We calculated minimum direct gap and electronic permittivity for 7 crystals of two elements. The method was r2SCAN+D3(BJ) and the program was the unnamed code. The results are collected in the table below.

| crystal | minimum direct gap (eV) | electronic relative permittivity |
|---|---|---|
| La2Se3 (P-3m1) | 2.207 | 7.12 |
| La2S3 (P-3m1) | 2.650 | 6.29 |
| TiO2 (I4_1/amd) | 2.877 | 6.01 |
| ZnS (P6_3mc) | 2.813 | 5.41 |
| ZrO2 (P4_2/nmc) | 4.719 | 5.08 |
| La2O3 (P-3m1) | 4.346 | 4.47 |
| AlN (wurtzite) | 4.963 | 4.19 |

Most crystals with a larger minimum direct gap have a lower electronic permittivity. This is a tendency, not a strict rule. The tendency does not hold everywhere. Take TiO2 and ZnS. The minimum direct gap of TiO2 is 2.877 eV and that of ZnS is 2.813 eV, so TiO2 has the larger minimum direct gap. Even so, the electronic permittivity of TiO2 is higher than that of ZnS, 6.01 compared with 5.41. Of all the crystals here, La2Se3 has the highest electronic permittivity, with 7.12. The lowest electronic permittivity is found for AlN, with 4.19. Consider the series La2O3 4.47, La2S3 6.29, La2Se3 7.12. Only one element changes, moving down a group, and the electronic permittivity increases every time.